For 12 fluorine vacancies in crystals that contain fluorine, the table gives the maximum atomic spin moment and maximum shift of a host atom as calculated with PBE in the unnamed plane-wave code.

| crystal | crystal structure | defect | max. spin moment of an atom (μB) | max. shift of a host atom (Å) |
|---|---|---|---|---|
| AgHF2 | R-3m | F vacancy, cell of 51 atoms | 0.066 | 0.682 |
| LiCoF4 | P2_1/c | F vacancy (3-fold site), cell of 35 atoms | 2.903 | 0.514 |
| Rb2IrF6 | P-3m1 | F vacancy, cell of 26 atoms | 0.406 | 0.463 |
| Li2TiF6 | P4_2/mnm | F vacancy (site 2 of 2), cell of 35 atoms | 0.306 | 0.430 |
| BeF2 | P3_121 | F vacancy, cell of 26 atoms | 0.049 | 0.364 |
| Y2P3H6F3 | P321 | F vacancy, cell of 41 atoms | 0.061 | 0.277 |
| La2SbClF2 | P4mm | F vacancy, cell of 23 atoms | 0.061 | 0.245 |
| RbBe2BO3F2 | R32 | F vacancy, cell of 35 atoms | 0.048 | 0.082 |
| SrCa2F6 | I4/mmm | F vacancy (10-fold site), cell of 35 atoms | 0.027 | 0.082 |
| CaClF | P6_3/mmc | F vacancy, cell of 23 atoms | 0.054 | 0.062 |
| LiF | rock salt | F vacancy, cell of 53 atoms | 0.017 | 0.045 |
| CaF2 | fluorite | F vacancy, cell of 23 atoms | 0.031 | 0.023 |

Maximum shift of a host atom and maximum atomic spin moment mostly rise together: a larger maximum shift of a host atom usually means a larger maximum atomic spin moment. The F vacancy in AgHF2 and the F vacancy in Rb2IrF6 are an exception. With 0.682 Å against 0.463 Å, the F vacancy in AgHF2 has the larger maximum shift of a host atom, yet its maximum atomic spin moment of 0.066 μB is smaller than the 0.406 μB of the F vacancy in Rb2IrF6.